Below are the band gaps of 12 crystals of three elements. These were computed, not measured. We used HISS as run in the unnamed code. Before these calculations, the structures were relaxed with HSE06. We did not calculate the mean atomic mass. We read it off the chemical formula.

```
crystal    structure  band gap (eV)  mean atomic mass (u)
SnPb6Te7        R-3m           1.10                 161.1
Mg2Cd3Te5      I-4m2           2.47                 102.4
ZnCd5Se6          C2           1.31                  91.8
Ga2GeTe        I-42d           1.28                  84.9
NbBiO4        I4_1/a           4.70                  61.0
SrTa2O6        P-31m           6.91                  60.6
AlAgO2      P6_3/mmc           3.66                  41.7
Sr2TiO4       I4/mmm           4.30                  41.0
YNbO4         I4_1/a           6.40                  41.0
ZnCN2          I-42d           5.51                  26.4
MgNiO3           R-3           3.78                  26.2
Mg2V2O7         C2/m           4.84                  23.9
```

Mean atomic mass and band gap tended to move in opposite directions. A higher mean atomic mass usually came with a smaller band gap. An exception appeared with SrTa2O6. Its mean atomic mass of 60.6 u exceeded the 26.2 u of MgNiO3. Its band gap of 6.91 eV was nonetheless larger than that of MgNiO3, which was 3.78 eV. The 3 crystals that contain tellurium had a mean band gap of 1.62 eV. The others averaged 4.60 eV.